We calculate the mean nearest-neighbour distance and surface energy of 7 films with (001) faces that contain oxygen with MACE-MPA-0 in MACE, and the following table reports the results.

```
crystal         crystal structure    film  mean nearest-neighbour distance (Å)  surface energy (J/m²)
Ba2HfO4(001)               I4/mmm  13.3 Å                                 2.29                    0.5
Sr2ZrHfO6(001)             P2_1/c   5.9 Å                                 2.09                    1.0
NaSbO2(001)                  C2/c  10.9 Å                                 2.07                    0.4
SnO2(001)                  rutile   6.5 Å                                 2.01                    1.7
LuNbO4(001)                  P2/c   7.8 Å                                 1.96                    0.9
ScNbO4(001)                I4_1/a   8.0 Å                                 1.93                    0.5
TiFe2O5(001)                 Cmcm  10.1 Å                                 1.91                    0.9
```

In this table the surface energy and the mean nearest-neighbour distance show no clear relation.